### Table of density of states near the Fermi level, density, mean nearest-neighbour distance and formation energy for crystals of three elements

Values of density of states near the Fermi level, density, mean nearest-neighbour distance and formation energy for 10 crystals of three elements are given below. They were computed with VASP using PBEsol.

```
crystal,DOS within 0.2 eV of the Fermi level (states/eV per atom),density (g/cm³),mean nearest-neighbour distance (Å),formation energy (eV/atom)
Ga3SbP4 (R3m),0.3,4.3,2.384,-0.13
VSb3N5 (Cm),0.3,5.9,1.991,0.21
SrFeO3 (cubic perovskite),0.2,5.8,2.055,-2.11
MnW2Si (Heusler),1.0,13.7,2.606,0.05
YRu3Si2 (P6/mmm),0.9,7.9,2.532,-0.67
Cd2AsBr (P3m1),0.2,5.2,2.629,-0.31
Al3CoCu2 (Fmm2),0.5,5.5,2.426,-0.11
RbP3C5 (Amm2),0.1,2.3,1.747,0.71
NaAlGa (P4/nmm),0.4,3.1,2.804,-0.07
Y2Pd2Pb (P4/mbm),0.6,9.1,2.846,-0.86
```

In most cases, the higher the density, the higher the density of states near the Fermi level. SrFeO3 and NaAlGa do not follow this tendency. The density of SrFeO3 is higher (5.8 g/cm³ vs. 3.1 g/cm³), yet its density of states near the Fermi level is lower than that of NaAlGa (0.2 states/eV per atom vs. 0.4 states/eV per atom). The tendency also fails for VSb3N5 relative to Al3CoCu2. With density values of 5.9 g/cm³ and 5.5 g/cm³, VSb3N5 has the higher density, whereas its density of states near the Fermi level of 0.3 states/eV per atom is lower than the value of 0.5 states/eV per atom for Al3CoCu2. Of all entries, MnW2Si has the highest density, at 13.7 g/cm³, and RbP3C5 the lowest, at 2.3 g/cm³.